## A table of crystals of three elements and their minimum direct gaps

Below are calculated minimum direct gaps for 7 crystals of three elements. The calculations used PBE+D4 and ran in CP2K. These calculations start from structures that were already relaxed with PBEsol. The mean atomic mass is bookkeeping. It follows from the formula of each crystal.

```
crystal  structure  mean atomic mass (u)  minimum direct gap (eV)
NaCuCl2       Amm2                  39.4                      1.0
Zn2SiO4       Pbam                  31.8                      2.4
GaAlN2         R3m                  31.2                      2.7
Zn3SeS2       Imm2                  56.5                      1.8
BaCu2S2     I4/mmm                  65.7                      0.3
ZnCdSe2        R3m                  83.9                      0.7
BiSbS3          Cc                  85.4                      1.0
```

The minimum direct gap ranges from 0.3 eV for BaCu2S2 up to 2.7 eV for GaAlN2. In most cases, the crystal with the higher mean atomic mass has the smaller minimum direct gap. The tendency does not hold for BiSbS3 and BaCu2S2. With 85.4 u against 65.7 u, BiSbS3 has the higher mean atomic mass, but with 1.0 eV against 0.3 eV, its minimum direct gap is larger.